### Results for point defects in crystals that contain scandium: substitution energy, distance to the site's neighbours and change in volume per atom

Listed here are substitution energy, distance to the site's neighbours and change in volume per atom for 7 point defects in crystals that contain scandium. The values were obtained from calculations with PBEsol in VASP.

```json
[
  {"crystal": "ScAlGaN3", "crystal structure": "I4mm", "defect": "Sn-doped, −2% biaxial strain in the (001) plane, cell of 30 atoms", "substitution energy (eV)": 4.2, "mean distance to neighbours (Å)": 2.18, "change in volume (%)": 3.5},
  {"crystal": "Sc2AlN3", "crystal structure": "P-3m1", "defect": "Zn-doped, cell of 24 atoms", "substitution energy (eV)": 3.9, "mean distance to neighbours (Å)": 2.19, "change in volume (%)": 1.3},
  {"crystal": "ScAlN2", "crystal structure": "C2/m", "defect": "S-doped, cell of 48 atoms", "substitution energy (eV)": 2.2, "mean distance to neighbours (Å)": 2.35, "change in volume (%)": 2.3},
  {"crystal": "ScTaFe2", "crystal structure": "Heusler", "defect": "Ni-doped, cell of 32 atoms", "substitution energy (eV)": 0.2, "mean distance to neighbours (Å)": 2.64, "change in volume (%)": 0.3},
  {"crystal": "Sc3In", "crystal structure": "Cu3Au type", "defect": "Sn-doped, cell of 32 atoms", "substitution energy (eV)": -0.7, "mean distance to neighbours (Å)": 3.14, "change in volume (%)": -0.2},
  {"crystal": "ScTe", "crystal structure": "NiAs type", "defect": "Bi-doped, cell of 36 atoms", "substitution energy (eV)": 3.4, "mean distance to neighbours (Å)": 3.16, "change in volume (%)": 1.7},
  {"crystal": "Sc5Pb3", "crystal structure": "P6_3/mcm", "defect": "Bi-doped, cell of 32 atoms", "substitution energy (eV)": -0.4, "mean distance to neighbours (Å)": 3.17, "change in volume (%)": 0.0}
]
```

Where the substitution energy is higher, the change in volume per atom is usually larger too. Not all crystals follow this pattern. For Zn-doped Sc2AlN3, the substitution energy is 3.9 eV and thus higher than the 2.2 eV of S-doped ScAlN2, while the change in volume per atom of Zn-doped Sc2AlN3 (1.3 %) is smaller than that of S-doped ScAlN2 (2.3 %). All defects are taken as neutral. Their energies refer to atoms exchanged with the pure elements.